Below are the lattice parameter a and density of 10 crystals of the ReO3 type. They come from PET-OMat-S calculations in UPET. The mean atomic mass is not a calculated result. It follows from the formula.

| crystal | mean atomic mass (u) | a (Å) | density (g/cm³) |
|---|---|---|---|
| AlF3 | 21 | 3.6387 | 2.9 |
| YH3 | 23 | 4.2581 | 2.0 |
| ScF3 | 25 | 4.0687 | 2.5 |
| InH3 | 29 | 3.8489 | 3.4 |
| LaF3 | 49 | 4.6849 | 3.2 |
| Cu3N | 51 | 3.8117 | 6.1 |
| TlH3 | 52 | 3.9306 | 5.7 |
| BiH3 | 53 | 4.2173 | 4.7 |
| Cu3P | 55 | 4.3591 | 4.4 |
| Cu3As | 66 | 4.5550 | 4.7 |

The density largely follows the mean atomic mass. Crystals with a higher mean atomic mass mostly show a higher density. An exception is Cu3P. Its mean atomic mass of 55 u is higher than the 51 u of Cu3N. Its density of 4.4 g/cm³ is lower than the 6.1 g/cm³ of Cu3N. Although the atoms of Cu3P are heavier on average, Cu3P has the lower density. Its atoms occupy more space, 20.71 Å³ against 13.84 Å³ for Cu3N. This fully explains the difference.